**Crystals that contain molybdenum: density of states near the Fermi level and maximum atomic spin moment**

This table gives calculated values of the density of states near the Fermi level and maximum atomic spin moment for 10 crystals that contain molybdenum. The calculations used LDA as implemented in FLEUR. All structures used here had previously been relaxed with PBE+D3(BJ).

```
crystal    structure  DOS within 0.2 eV of the Fermi level (states/eV per atom)  max. spin moment of an atom (μB)
MoSbF          P-6m2                                                       0.89                              1.35
MoAsF          P-6m2                                                       0.81                              0.43
MoPF           P-6m2                                                       0.88                              0.37
YMoSe3          P3m1                                                       0.89                              0.09
VMoSeS3         P3m1                                                       0.54                              0.00
ReMoTe4        P-6m2                                                       0.65                              0.00
VMoS4          P-6m2                                                       0.51                              0.00
Hf2MoS6         C2/m                                                       0.56                              0.00
ReMoSe4        P-6m2                                                       0.56                              0.00
TiMoTe2S2      P-6m2                                                       0.64                              0.00
```

No steady trend in density of states near the Fermi level appears in MoPF 0.88 states/eV per atom, MoAsF 0.81 states/eV per atom, MoSbF 0.89 states/eV per atom, even though only one element moves down its group. On the whole, the maximum atomic spin moment and the density of states near the Fermi level rise together: where the maximum atomic spin moment is larger, the density of states near the Fermi level is mostly higher too. The trend does not hold everywhere. Compared with YMoSe3, MoAsF has a larger maximum atomic spin moment (0.43 μB against 0.09 μB), but its density of states near the Fermi level is lower (0.81 states/eV per atom against 0.89 states/eV per atom). On average, the density of states near the Fermi level is 0.86 states/eV per atom for the 3 crystals that contain fluorine and 0.62 states/eV per atom for the rest.